### Crystals of three elements: bulk modulus, formation energy and Young's modulus

Here we look at 18 crystals of three elements. For each one, MACE-MPA-0 calculations in MACE gave the bulk modulus, formation energy and Young's modulus shown in the table.

| crystal | bulk modulus (GPa) | formation energy (eV/atom) | Young's modulus (GPa) |
|---|---|---|---|
| Zn2TeSe (Pmn2_1) | 49 | -0.59 | 57 |
| GdCoNi4 (Cmmm) | 149 | -0.25 | 177 |
| LiCuH2 (I-42d) | 53 | -0.23 | 68 |
| LaY3O6 (Pm) | 124 | -3.62 | 113 |
| MnCoSb4 (P2/m) | 57 | -0.11 | 107 |
| Fe3Mo3Sn2 (P-6m2) | 118 | 0.17 | 113 |
| GaIn2Sb3 (C222) | 44 | -0.13 | 52 |
| TiTaMo10 (I4/mmm) | 285 | -0.09 | 275 |
| WMo3N4 (P3m1) | 434 | -0.37 | 551 |
| TaCrC2 (R-3m) | 279 | -0.25 | 391 |
| Cu5AgSn2 (Pmm2) | 94 | 0.03 | 77 |
| La3Au3As4 (I-43d) | 72 | -0.93 | 66 |
| Co3NiTe4 (P2/m) | 89 | -0.11 | 116 |
| LaAuO2 (Pnnm) | 72 | -2.17 | 75 |
| Al3In3Ni4 (P2/m) | 104 | -0.35 | 145 |
| Zr6CO (P312) | 125 | -0.92 | 131 |
| NbCo8Mo3 (P-4m2) | 206 | -0.01 | 220 |
| VW4C5 (P-6m2) | 460 | -0.15 | 606 |

VW4C5 has the highest Young's modulus, 606 GPa, and GaIn2Sb3 the lowest, 52 GPa. Crystals with a higher bulk modulus mostly have a higher Young's modulus as well. An exception is LaY3O6: its bulk modulus is higher than that of Al3In3Ni4 (124 GPa against 104 GPa), yet its Young's modulus is lower (113 GPa against 145 GPa).